This table covers 17 crystals that contain magnesium. Its columns hold the formation energy, band gap, density and mean nearest-neighbour distance, which we obtain from r2SCAN calculations in the unnamed code.

| crystal | structure | formation energy (eV/atom) | band gap (eV) | density (g/cm³) | mean nearest-neighbour distance (Å) |
|---|---|---|---|---|---|
| Mg2Pt | I4/mcm | -0.742 | 0.00 | 7.19 | 2.71 |
| SrMg3 | Fm-3m | -0.017 | 0.00 | 2.35 | 3.33 |
| CaMgTi2P4 | P4/mmm | -0.858 | 0.00 | 3.28 | 2.60 |
| BaMgSi3 | I-4m2 | -0.170 | 0.00 | 3.63 | 2.81 |
| Mg2Si | antifluorite | -0.201 | 0.45 | 2.00 | 2.74 |
| MgZn2Cd3O6 | P3m1 | -1.562 | 0.45 | 5.83 | 2.03 |
| MgCuAgSiSe4 | I-4 | -0.617 | 1.14 | 4.77 | 2.39 |
| Mg2GeSnAs3P | P1 | -0.390 | 1.31 | 4.04 | 2.45 |
| Mg2Cd2TeS3 | Cm | -1.103 | 1.46 | 3.92 | 2.52 |
| Mg2ZnCdO4 | Pmm2 | -2.112 | 1.96 | 5.77 | 2.12 |
| MgZn2O3 | Imm2 | -2.032 | 1.99 | 4.76 | 1.97 |
| MgGe2TeO6 | Fm-3m | -1.175 | 2.47 | 5.54 | 2.08 |
| Mg4Te3S | Cm | -1.173 | 2.47 | 3.47 | 2.63 |
| MgZn2C3N6 | C2/m | -0.342 | 2.89 | 3.56 | 1.46 |
| MgPb2TeO6 | Fm-3m | -1.617 | 3.36 | 8.64 | 2.12 |
| MgSi2SnO7 | C2 | -2.714 | 4.39 | 4.17 | 1.70 |
| MgSiO3 | R-3 | -2.959 | 7.10 | 3.81 | 1.81 |

The mean band gap comes to 3.10 eV for the 7 crystals that contain oxygen, against 0.97 eV for the rest. Crystals with a larger band gap mostly have a smaller mean nearest-neighbour distance. Mg4Te3S and MgZn2Cd3O6 break the tendency. The band gap is larger for Mg4Te3S (2.47 eV, against 0.45 eV), while the mean nearest-neighbour distance is larger for Mg4Te3S (2.63 Å, against 2.03 Å). Keep in mind that calculations like these do not reveal whether the crystals can all be made. Some of them exist only on paper.